For this exercise we took 16 point defects in crystals that contain oxygen and calculated their maximum atomic spin moment and maximum gap near the Fermi level with LDA, using SIESTA. The results are in the table. Before these calculations, the crystal structures had been relaxed with r2SCAN.

| crystal | crystal structure | defect | max. spin moment of an atom (μB) | max. gap near the Fermi level (eV) |
|---|---|---|---|---|
| AlGaO3 | R32 | Al vacancy, cell of 39 atoms | 0.5 | 3.785 |
| MgZnSiO4 | Imma | B-doped, cell of 56 atoms | 0.1 | 2.978 |
| CsIO3 | R3m | N-doped, cell of 45 atoms | 0.8 | 2.197 |
| MgVO3 | Cmcm | Bi-doped, cell of 40 atoms | 1.0 | 1.507 |
| YTaO4 | P2/c | Mo-doped, cell of 24 atoms | 0.7 | 2.525 |
| Y2Si2O7 | P2_1/m | Zr-doped, cell of 44 atoms | 0.7 | 4.755 |
| YClO | P4/nmm | N-doped, cell of 24 atoms | 0.7 | 3.858 |
| BiVO4 | I4_1/a | Bi vacancy, cell of 23 atoms | 0.4 | 1.528 |
| Li7NbO6 | R3 | Nb interstitial, cell of 29 atoms | 0.6 | 2.327 |
| Mg2GeO4 | spinel | Ag-doped, cell of 56 atoms | 0.4 | 1.747 |
| TaInO4 | P2/c | 25% Zn | 0.1 | 3.491 |
| SrSiO3 | C2/c | Sb-doped, cell of 30 atoms | 0.3 | 2.097 |
| In2CdO4 | spinel | Zn-doped, cell of 56 atoms | 0.1 | 0.741 |
| ZnWO4 | P2/c | N-doped, cell of 24 atoms | 0.6 | 2.052 |
| Zr3Hf3N4O6 | Cm | Zr vacancy (site 3 of 3), cell of 31 atoms | 1.1 | 1.861 |
| LiIO3 | P6_3 | Sn-doped, cell of 30 atoms | 0.2 | 2.369 |

Of all the crystals, Zr-doped Y2Si2O7 had the largest maximum gap near the Fermi level (4.755 eV), while Zn-doped In2CdO4 had the smallest (0.741 eV). We looked for a trend between the maximum atomic spin moment and the maximum gap near the Fermi level and did not find one in this table. The mean maximum gap near the Fermi level was 3.713 eV for the 3 crystals that contain yttrium and 2.206 eV for all the others.